Calculated minimum direct gap and effective electron mass of crystals of three elements

Below are 12 crystals of three elements. Their minimum direct gap and effective electron mass come from GLLB-SC calculations run in GPAW. The crystal structures were relaxed beforehand with rVV10, a different method from the one used for these values. Mean atomic masses are given for comparison. They follow from the formula and are not an output of the calculations.

```
crystal    structure  mean atomic mass (u)  minimum direct gap (eV)  electron mass (mₑ)
Ga4TeSe3        P3m1                  80.4                     0.78                0.11
Ge2TeSe       Pmc2_1                  88.0                     1.06                0.22
W4Te7Se           Pm                 142.3                     1.09                0.55
Mo4Te7Se          Pm                 113.0                     1.12                0.82
Sc2Ge2Te5      P-3m1                  97.0                     1.32                0.53
Sc2Ge2Se5      P-3m1                  70.0                     1.42                0.28
Sc2Ge2S5       P-3m1                  43.9                     1.73                0.41
CdSnO2        P4/nmm                  65.8                     2.06                0.56
In2ICl          Amm2                  98.0                     2.12                0.30
Ge3SnI8         R-3m                 112.6                     2.85                0.36
CdGe2Br6       P-3m1                  81.9                     3.72                0.42
AlBN2           Amm2                  16.5                     4.79                0.48
```

The effective electron mass ranges from 0.11 mₑ for Ga4TeSe3 up to 0.82 mₑ for Mo4Te7Se. There is no clear connection here between the effective electron mass and the mean atomic mass. For Sc2Ge2S5 0.41 mₑ, Sc2Ge2Se5 0.28 mₑ, Sc2Ge2Te5 0.53 mₑ, where one element moves down its group, the effective electron mass does not follow a single direction. W4Te7Se and CdSnO2 have nearly the same effective electron mass, 0.55 mₑ and 0.56 mₑ, yet their mean atomic masses clearly differ: 142.3 u and 65.8 u.